### Heat capacity at 300 K, volume per atom and entropy at 298 K of crystals that contain phosphorus

The values below are calculated with PBEsol in VASP 6.6.1 and cover the heat capacity at 300 K, volume per atom and entropy at 298 K of 6 crystals that contain phosphorus.

\begin{tabular}{lrrrr}
\hline
crystal & structure & isobaric heat capacity at 300 K (J/(K·mol of atoms)) & volume per atom (Å³) & entropy at 298 K (J/(K·mol of atoms)) \\
\hline
Y2AsP & P4/mmm & 24 & 22.878 & 31 \\
Y4P3S & Pm-3m & 23 & 21.562 & 28 \\
TaP2 & C2/m & 22 & 15.576 & 23 \\
SiP2 & Pa-3 & 21 & 15.368 & 19 \\
Ga2PN & P-4m2 & 21 & 15.371 & 22 \\
B2PN & Cm & 13 & 8.574 & 8 \\
\hline
\end{tabular}

Y2AsP has the largest volume per atom in the table (22.878 Å³), and B2PN has the smallest volume per atom (8.574 Å³). Sorting the crystals by entropy at 298 K gives exactly the same order as sorting them by volume per atom, without exception.